**Table: band gaps for crystals of space group R-3m that contain silver**

Below are 7 crystals of space group R-3m that contain silver with their band gaps. The values were calculated with rSCAN, using VASP. The crystal structures had been relaxed with r2SCAN before these calculations. The mean atomic mass in the table is not a calculated result. It follows from the formula.

```
crystal  band gap (eV)  mean atomic mass (u)
Ag                0.00                 107.9
SrGaAg2           0.00                  93.3
AgAuO2            0.00                  84.2
YAgO2             2.86                  57.2
GaAgO2            1.07                  52.4
ScAgO2            2.52                  46.2
AlAgO2            1.38                  41.7
```

The mean atomic mass and the band gap mostly run opposite: where the mean atomic mass is higher, the band gap tends to be smaller. Compare YAgO2 with AlAgO2: mean atomic mass 57.2 u against 41.7 u, band gap 2.86 eV against 1.38 eV. The mean atomic mass of YAgO2 is higher, and still its band gap is larger.